# Crystals of space group P3m1: band gap, effective electron mass and effective hole mass

For 10 crystals of space group P3m1, the band gap, effective electron mass and effective hole mass were calculated with MS2 in GPAW, and the results are collected in the table. Before these calculations, the structures were relaxed with a different method, PBEsol. The mean atomic mass in the table is not a result of the calculations but follows directly from the chemical formula.

```
crystal,band gap (eV),electron mass (mₑ),hole mass (mₑ),mean atomic mass (u)
ScAlGaN3,1.7,0.48,0.68,30.6
GaAlN2,3.1,0.23,0.64,31.2
Zn5HgS6,1.3,0.19,0.58,60.0
ZnBeS2,3.5,0.47,0.58,34.6
Zn5PbS6,0.6,0.89,0.57,60.5
YScAlN3,0.6,0.30,0.44,33.8
Al5InAs6,1.2,0.33,0.29,58.3
ZnCd2Te2Se,0.4,0.09,0.23,104.1
GaAlAs2,1.2,0.09,0.21,61.6
Si6Ge5Sn,0.4,0.28,0.21,54.2
```

- Crystals with a larger band gap tend to have a larger effective hole mass as well.
- ZnBeS2 and ScAlGaN3 go against this tendency. The band gap of ZnBeS2 is larger (3.5 eV against 1.7 eV), while its effective hole mass is smaller: 0.58 mₑ against 0.68 mₑ.
- Al5InAs6 is another exception: it has the larger band gap (1.2 eV against 0.6 eV for Zn5PbS6), yet its effective hole mass is smaller, at 0.29 mₑ compared with 0.57 mₑ.

Some of the crystals considered here exist only on paper, and calculations like these do not show whether all of them can be made.